Here we consider 8 crystals that contain yttrium and report their band gaps, which were calculated at the r2SCAN level with VASP. The mean atomic mass listed in the table follows from the formula alone and was not computed.

| crystal | structure | mean atomic mass (u) | band gap (eV) |
|---|---|---|---|
| YAgTe2 | P3m1 | 112.99 | 1.38 |
| YC2 | P6/mmm | 37.64 | 0.00 |
| YInN2 | P4/mmm | 57.94 | 0.00 |
| YFe2 | cubic Laves | 66.87 | 0.00 |
| Y4AsClO4 | P2/m | 53.00 | 1.25 |
| Y2ScInN4 | I4/mmm | 49.20 | 1.00 |
| Na3YF6 | P2_1/c | 27.19 | 7.59 |
| YTaSi2 | Pmc2_1 | 81.51 | 0.00 |

For these crystals, the mean atomic mass and the band gap appear to vary independently of one another.